Computed maximum atomic spin moment, lattice parameter c and band gap on the k-point mesh of crystals of space group P-31m

The table lists the maximum atomic spin moment, lattice parameter c and band gap on the k-point mesh of 10 crystals of space group P-31m, calculated with PBE+U in VASP 6.6.1. Zero stands for any gap under 0.1 eV. The column for mean atomic mass followed from the composition alone and did not depend on the calculations.

| crystal | max. spin moment of an atom (μB) | mean atomic mass (u) | c (Å) | gap on the k-point mesh (eV) |
|---|---|---|---|---|
| K2Fe2Si2O7 | 3.8 | 28 | 6.731 | 0.2 |
| K2Co2Si2O7 | 2.7 | 28 | 6.656 | 0.1 |
| Rb2Fe2Si2O7 | 3.8 | 35 | 6.801 | 0.2 |
| K2Ni2Ge2O7 | 1.8 | 35 | 6.805 | 2.8 |
| Rb2Ni2Si2O7 | 1.8 | 35 | 6.694 | 4.3 |
| Mn2Cu5O6 | 4.1 | 40 | 5.717 | 0.0 |
| Cs2Mn2In2O7 | 4.1 | 55 | 7.422 | 0.0 |
| Cr2Ag5O6 | 2.9 | 57 | 6.253 | 0.0 |
| Mn2Ag5O6 | 3.9 | 57 | 6.236 | 0.0 |
| Mn2Au5O6 | 4.1 | 92 | 6.191 | 0.0 |

In general, a larger maximum atomic spin moment went together with a smaller band gap on the k-point mesh, although not in every case. The comparison of K2Fe2Si2O7 with K2Co2Si2O7 ran counter to this: a maximum atomic spin moment of 3.8 μB against 2.7 μB came with a band gap on the k-point mesh of 0.2 eV against 0.1 eV, so the band gap on the k-point mesh of K2Fe2Si2O7 was larger.